The table lists the electron affinity and mean nearest-neighbour distance of 9 sheets that contain oxygen, calculated with PBE+D3(BJ) in GPAW 26.7.0.

```
crystal                          form  electron affinity (eV)  mean nearest-neighbour distance (Å)
YIO                      single layer                     2.7                                 2.61
LaBiS2O                      2 layers                     4.5                                 2.52
BiClO                    single layer                     4.7                                 2.57
BiIO                     single layer                     4.7                                 2.69
SbBrO                    single layer                     4.9                                 2.55
CdMoTeO6                     2 layers                     5.0                                 1.87
PtO2      parallel, O over a deeper O                     5.4                                 2.04
ZrMo2O8                  single layer                     5.5                                 1.78
Nb2O5                    single layer                     6.4                                 1.83
```

In most cases, the larger the mean nearest-neighbour distance, the smaller the electron affinity. Exceptions exist. One is BiClO, whose mean nearest-neighbour distance of 2.57 Å is larger than the 2.52 Å of LaBiS2O, while its electron affinity of 4.7 eV is larger than the 4.5 eV of LaBiS2O.